**Films that contain scandium: surface energy and mean nearest-neighbour distance from calculations**

For 16 films that contain scandium we calculated the surface energy and mean nearest-neighbour distance with MACE-MPA-0 in MACE, and the table collects the results.

| crystal | crystal structure | film | surface energy (J/m²) | mean nearest-neighbour distance (Å) |
|---|---|---|---|---|
| ScB2(11-20) | P6/mmm | 10.9 Å | 2.9 | 1.998 |
| ScAlO3(001) | Pnma | 9.8 Å | 1.6 | 1.926 |
| ScRh(110) | CsCl type | 11.3 Å | 1.5 | 2.747 |
| MgSc2Ga2(100) | P4/mbm | 10.8 Å | 1.4 | 2.749 |
| ScInO3(11-20) | R3c | 8.2 Å | 1.3 | 2.070 |
| ScNbGa2(110) | P4/mmm | 8.2 Å | 1.3 | 2.804 |
| ScAuGe(10-10) | P6_3mc | 7.5 Å | 1.2 | 2.700 |
| MgScGaO4(11-20) | R3m | 4.9 Å | 1.2 | 1.949 |
| Sc2AlN3(001) | I4/mmm | 19.6 Å | 1.1 | 2.094 |
| La2ScInO6(010) | P2_1/c | 8.5 Å | 1.1 | 2.157 |
| ScNbGa2Sb2(010) | Amm2 | 5.9 Å | 1.0 | 2.798 |
| YSc3InN5(010) | Imm2 | 4.6 Å | 1.0 | 2.198 |
| ScAl2InO6(010) | P2_1/c | 10.3 Å | 0.8 | 1.858 |
| ScAuO2(10-10) | P6_3/mmc | 5.6 Å | 0.8 | 2.051 |
| LaScO3(10-10) | P6_3/mmc | 9.7 Å | 0.7 | 2.128 |
| KScBr4(010) | Cmmm | 21.2 Å | 0.0 | 2.763 |

The surface energy and the mean nearest-neighbour distance seem unrelated for these crystals, at least in any way the table makes clear. Of all the crystals here, ScB2(11-20) has the highest surface energy, at 2.9 J/m², and KScBr4(010) has the lowest, at 0.0 J/m².